**Computed values of maximum gap near the Fermi level, change in volume per atom and distance to the site's neighbours for point defects in crystals that contain selenium**

For this report I calculated the maximum gap near the Fermi level, change in volume per atom and distance to the site's neighbours of 13 point defects in crystals that contain selenium with r2SCAN+D3(BJ), using VASP 6.6.1, and the results are collected in the table.

| crystal | crystal structure | defect | max. gap near the Fermi level (eV) | change in volume (%) | mean distance to neighbours (Å) |
|---|---|---|---|---|---|
| SnSe2 | CdI2 type | Ca-doped, cell of 27 atoms | 0.5 | -1.656 | 2.8647 |
| Zr2Sn2SeS7 | P3m1 | Al-doped, cell of 36 atoms | 0.8 | -2.921 | 2.4500 |
| HfSnSe4 | P-3m1 | Te-doped, cell of 24 atoms | 0.5 | 1.628 | 2.8760 |
| Ga2In2TeSe3 | P3m1 | 8.33% Cl | 0.7 | -0.007 | 2.7027 |
| In8TeSe6S | Cm | 12.5% Zn | 0.5 | -3.150 | 2.4982 |
| W4Se5S3 | P3m1 | Cl-doped, cell of 36 atoms | 0.5 | -0.656 | 2.5036 |
| W3MoSe8 | P-6m2 | Te-doped, cell of 36 atoms | 0.9 | 1.061 | 2.7043 |
| Sn2SeS3 | P3m1 | 12.5% Al | 0.8 | -1.894 | 2.5238 |
| Ga4In2Se3S3 | Cm | 25% Si | 0.2 | -0.249 | 2.3543 |
| GaInSe2 | P3m1 | 8.33% Sn | 0.6 | 1.312 | 2.7310 |
| Se | P3_221 | 5.56% P | 0.4 | -5.401 | 2.2730 |
| SnSeS | P6_3mc | 12.5% Cl | 0.8 | -0.136 | 2.7618 |
| InSe | R3m | Pb-doped, cell of 28 atoms | 0.3 | 0.998 | 2.8678 |

Comparing the maximum gap near the Fermi level with the distance to the site's neighbours, I did not see a consistent pattern in these crystals. The mean maximum gap near the Fermi level is 0.5 eV among the 5 crystals that contain indium and 0.7 eV among those that do not.